Calculations with vdW-DF-cx, carried out in SIESTA, provide the band gaps of the 7 crystals that contain gallium listed in the table below. Prior to these calculations, the crystal structures were relaxed with PBE+D3(BJ). It should be kept in mind that the mean atomic mass follows from the formula and is therefore not an outcome of the calculations.

```
crystal      structure  mean atomic mass (u)  band gap (eV)
GaB3PN3           Pmm2                 21.89          1.445
Ga2CdGeO6        P-3m1                 42.05          0.000
GaN        zinc blende                 41.87          1.733
NaGaSeS           P3m1                 50.94          0.000
GaSbTeSe2           Cm                 95.41          0.000
Ga2CdSiO6        P-3m1                 37.59          0.371
GaN          rock salt                 41.87          0.380
```

As a general tendency, rather than a rule, the crystals with a higher mean atomic mass are those with a smaller band gap. The tendency does not hold for GaN (zinc blende) and Ga2CdSiO6. The mean atomic mass is 41.87 u for GaN (zinc blende) and 37.59 u for Ga2CdSiO6, but the band gap of GaN (zinc blende), 1.733 eV, is larger than the 0.371 eV of Ga2CdSiO6. In mean atomic mass, Ga2CdGeO6 and GaN (zinc blende) are almost equal, at 42.05 u and 41.87 u. In band gap, by contrast, they differ distinctly, at 0.000 eV and 1.733 eV.